Below are 7 crystals of the CdI2 type with their volume per atom and density. The values come from PBEsol calculations in VASP. The mean atomic mass needs no calculation beyond the formula itself.

| crystal | mean atomic mass (u) | volume per atom (Å³) | density (g/cm³) |
|---|---|---|---|
| NbH2 | 31.64 | 11.44 | 4.6 |
| CeO2 | 57.37 | 18.17 | 5.2 |
| TiSe2 | 68.60 | 20.68 | 5.5 |
| TaS2 | 81.69 | 18.89 | 7.2 |
| WS2 | 82.65 | 18.20 | 7.5 |
| WSe2 | 113.93 | 20.91 | 9.0 |
| ReSb2 | 143.24 | 21.53 | 11.0 |

Crystals with a higher density mostly have a larger volume per atom as well. Compare WS2 with TiSe2: the density is 7.5 g/cm³ and 5.5 g/cm³ respectively, so WS2 has the higher density, yet its volume per atom is smaller (18.20 Å³ against 20.68 Å³). To obtain the density, divide the mean atomic mass (in u) by the volume per atom (in Å³) and multiply by 1.6605 to convert to g/cm³. The volume per atom ranges from 11.44 Å³ for NbH2 to 21.53 Å³ for ReSb2.